With LDA in CP2K, the net spin moment per atom and density of states near the Fermi level were calculated for 7 films with (001) faces. The table collects the results. These calculations start from structures that had already been relaxed with PBEsol.

```json
[
  {"crystal": "GaMo4Se8(001)", "crystal structure": "F-43m", "film": "15.2 Å", "net moment per atom (μB)": 0.00, "DOS within 0.2 eV of the Fermi level (states/eV per atom)": 0.545},
  {"crystal": "Co3Se4(001)", "crystal structure": "C2/m", "film": "5.3 Å", "net moment per atom (μB)": 0.18, "DOS within 0.2 eV of the Fermi level (states/eV per atom)": 0.855},
  {"crystal": "MnSi(001)", "crystal structure": "P2_13", "film": "9.0 Å", "net moment per atom (μB)": 0.78, "DOS within 0.2 eV of the Fermi level (states/eV per atom)": 0.558},
  {"crystal": "FeCo2(001)", "crystal structure": "I4/mmm", "film": "5.3 Å", "net moment per atom (μB)": 2.08, "DOS within 0.2 eV of the Fermi level (states/eV per atom)": 1.280},
  {"crystal": "Mn2ZnS3(001)", "crystal structure": "Immm", "film": "21.4 Å", "net moment per atom (μB)": 1.49, "DOS within 0.2 eV of the Fermi level (states/eV per atom)": 0.484},
  {"crystal": "Ti2CrN3(001)", "crystal structure": "Immm", "film": "17.5 Å", "net moment per atom (μB)": 0.00, "DOS within 0.2 eV of the Fermi level (states/eV per atom)": 0.846},
  {"crystal": "MnS2(001)", "crystal structure": "Fd-3m", "film": "9.3 Å", "net moment per atom (μB)": 0.91, "DOS within 0.2 eV of the Fermi level (states/eV per atom)": 0.411}
]
```

As far as this table goes, density of states near the Fermi level does not follow net spin moment per atom in any clear way.